# Films that contain germanium: calculated surface energy and mean nearest-neighbour distance

For 15 films that contain germanium, the table shows the surface energy and mean nearest-neighbour distance. These were obtained from MACE-MPA-0 calculations in MACE.

```
crystal          crystal structure    film  surface energy (J/m²)  mean nearest-neighbour distance (Å)
Si2GeN4(010)                P2_1/m   7.4 Å                   2.29                               1.7080
GeO2(001)                 P4_2/mnm   8.7 Å                   1.80                               1.8415
ScNbSiGe(010)               Pmc2_1   5.2 Å                   1.73                               2.5668
Ti2Si3Ge(100)                   C2   8.4 Å                   1.67                               2.5638
MoSiGe(010)                   Cmmm   4.0 Å                   1.64                               2.5620
NiRuGe2(001)                  P2_1  14.2 Å                   1.51                               2.4270
SiGeO4(010)                 P2_1/c   8.7 Å                   0.95                               1.7788
Ni2SiGe(110)                  Pmm2   6.9 Å                   0.83                               2.3600
TiGeO4(010)                   Cmmm  16.1 Å                   0.82                               1.8946
SrPd2Ge2(100)               I4/mmm   8.7 Å                   0.81                               2.6464
Mg2Ge(111)            antifluorite  14.7 Å                   0.66                               2.7426
HfGeO4(100)                   Cmmm  13.0 Å                   0.66                               1.9238
CaYAgGe(100)                  C2/m  16.6 Å                   0.59                               2.8902
Ge2BiSbTe5(010)                 Cm   9.3 Å                   0.14                               2.8394
GeTe(100)                     Pnma   6.0 Å                   0.10                               2.7645
```

Crystals with a higher surface energy mostly have a smaller mean nearest-neighbour distance. There are exceptions. Compare ScNbSiGe(010) with TiGeO4(010). The surface energy is higher for ScNbSiGe(010) (1.73 J/m²) than for TiGeO4(010) (0.82 J/m²). Still, the mean nearest-neighbour distance of ScNbSiGe(010) is larger, at 2.5668 Å against 1.8946 Å. The mean nearest-neighbour distance is largest for CaYAgGe(100), with 2.8902 Å. It is smallest for Si2GeN4(010), with 1.7080 Å.